The table lists density of states near the Fermi level and work function for 6 films with (001) faces that contain iridium, all computed with PBE in CP2K 2026.2. All structures had been relaxed with PBEsol before these runs.

| crystal | crystal structure | film | DOS within 0.2 eV of the Fermi level (states/eV per atom) | work function (eV) |
|---|---|---|---|---|
| IrO2(001) | rutile | 4.7 Å | 1.04 | 4.730 |
| Mn2PtIr(001) | C2/m | 4.3 Å | 1.06 | 4.745 |
| Pd3Ir2(001) | Immm | 6.8 Å | 1.61 | 4.653 |
| NiPd2IrGe2(001) | P-4m2 | 12.7 Å | 0.47 | 4.598 |
| Ir(001) | fcc | 7.7 Å | 1.44 | 5.603 |
| IrSi(001) | Pnma | 6.3 Å | 0.45 | 4.949 |

Sorting by the work function does not sort the density of states near the Fermi level in any clear way. Pd3Ir2(001) has the highest density of states near the Fermi level (1.61 states/eV per atom), IrSi(001) the lowest (0.45 states/eV per atom).